So far, 12 crystals that contain zirconium have been calculated with PBEsol in VASP, and their maximum zone-centre phonon frequency without LO shift and effective electron mass are listed in the table.

```
crystal             max. phonon at Γ, no LO shift (cm⁻¹)  electron mass (mₑ)
BaZrAl2O6 (P4/mmm)                                   856                 0.6
ZrSiO4 (P2_1/c)                                      832                 1.0
ZrTiSn2O6 (P4mm)                                     826                 0.3
ZrSi3C4 (Amm2)                                       825                 0.5
Sr2ZrSnO6 (I4/m)                                     778                 0.5
Zr3Sn3N8 (R-3m)                                      773                 0.5
ZrO2 (Pbcn)                                          757                 1.0
ZrSnO4 (Cmmm)                                        745                 0.4
BaZr2PbO6 (P4mm)                                     732                 0.5
ZrSnC2 (P-4m2)                                       651                 0.3
Ca6ZrO8 (Fm-3m)                                      597                 0.7
ZrSe2 (I-42d)                                        269                 1.0
```

The highest maximum zone-centre phonon frequency without LO shift in the table belongs to BaZrAl2O6, at 856 cm⁻¹, and the lowest to ZrSe2, at 269 cm⁻¹. Across these crystals, effective electron mass does not follow maximum zone-centre phonon frequency without LO shift in any obvious way. Close in maximum zone-centre phonon frequency without LO shift, at 757 cm⁻¹ and 745 cm⁻¹, ZrO2 and ZrSnO4 still lie well apart in effective electron mass, with 1.0 mₑ and 0.4 mₑ.

Calculations of this kind do not show whether all of these crystals can be made, and some exist only on paper.